We calculated the mean nearest-neighbour distance, minimum direct gap, surface energy and electron affinity of 12 films that contain gallium with PBEsol, using SIESTA 5.4.2. The results are collected in the table.

```
crystal	crystal structure	film	mean nearest-neighbour distance (Å)	minimum direct gap (eV)	surface energy (J/m²)	electron affinity (eV)
Ga2InSbAs2(11-20)	P3m1	6.4 Å	2.5484	0.440	0.523	4.5
GaInBiSb(11-20)	R3m	9.1 Å	2.7498	0.557	0.383	3.8
GaCuSe2(110)	I-42d	5.9 Å	2.3941	0.978	0.433	4.7
LiGaO2(001)	I4_1/amd	4.3 Å	2.0055	1.068	1.312	5.1
GaInSb2(11-20)	P3m1	8.9 Å	2.7011	1.158	0.415	3.7
GaInO3(10-10)	P6_3/mmc	5.7 Å	1.9710	1.242	0.973	5.1
GaInBiAs(11-20)	P3m1	4.3 Å	2.5539	1.459	0.374	3.4
GaAgSe2(110)	I-42d	8.4 Å	2.4493	1.493	0.380	4.2
Ga2SbAs(11-20)	R3m	4.2 Å	2.4850	1.597	0.495	3.6
GaInP2(11-20)	P3m1	4.0 Å	2.3632	1.929	0.584	3.7
GaAs(10-10)	wurtzite	3.4 Å	2.4363	2.092	0.533	3.4
Ga2PN(11-20)	R3m	3.5 Å	1.9785	2.434	0.530	3.3
```

Crystals with a larger minimum direct gap mostly had a smaller electron affinity, though not in every case. The trend did not hold for GaInO3(10-10) and GaInBiSb(11-20): GaInO3(10-10) had the larger minimum direct gap (1.242 eV, against 0.557 eV for GaInBiSb(11-20)), but its electron affinity, 5.1 eV, was larger than that of GaInBiSb(11-20), 3.8 eV. GaInP2(11-20) and GaInBiAs(11-20) also went against the trend: GaInP2(11-20) had the larger minimum direct gap (1.929 eV against 1.459 eV), yet its electron affinity was larger than that of GaInBiAs(11-20) (3.7 eV against 3.4 eV). The minimum direct gap was largest for Ga2PN(11-20) (2.434 eV) and smallest for Ga2InSbAs2(11-20) (0.440 eV).